## Calculated maximum gap near the Fermi level and maximum atomic spin moment of point defects in crystals that contain oxygen

Below you will find 7 point defects in crystals that contain oxygen. Their maximum gap near the Fermi level and maximum atomic spin moment were computed with r2SCAN in the unnamed code. Before running these calculations, we relaxed all structures with PBE.

| crystal | crystal structure | defect | max. gap near the Fermi level (eV) | max. spin moment of an atom (μB) |
|---|---|---|---|---|
| V2ZnO6 | C2 | H interstitial, cell of 37 atoms | 2.02 | 0.69 |
| Al2GaInO6 | Cm | Al vacancy (6-fold site), cell of 29 atoms | 2.46 | 0.63 |
| GeO2 | P4_2/mnm | F interstitial, cell of 25 atoms | 1.87 | 0.62 |
| YTaO4 | P2/c | 6.25% N | 2.50 | 0.59 |
| Sr2ScVO6 | I4/m | Sc-on-Sr antisite, cell of 30 atoms | 1.63 | 0.56 |
| MgZn2O3 | P3m1 | Au-doped, cell of 36 atoms | 1.04 | 0.34 |
| Ti4Bi2O11 | C2/m | Si-doped, cell of 34 atoms | 1.61 | 0.11 |

The maximum gap near the Fermi level ranges from 1.04 eV for Au-doped MgZn2O3 up to 2.50 eV for YTaO4 with 6.25% N. If you compare pairs of crystals, the one with the larger maximum gap near the Fermi level mostly also has the larger maximum atomic spin moment. Compare YTaO4 with 6.25% N with the H interstitial in V2ZnO6: YTaO4 with 6.25% N has a larger maximum gap near the Fermi level (2.50 eV versus 2.02 eV), and still its maximum atomic spin moment of 0.59 μB is smaller than the 0.69 μB of the H interstitial in V2ZnO6. Compare the Sc-on-Sr antisite in Sr2ScVO6 and Si-doped Ti4Bi2O11. Their maximum gap near the Fermi level is close (1.63 eV versus 1.61 eV), while their maximum atomic spin moment is not (0.56 μB versus 0.11 μB).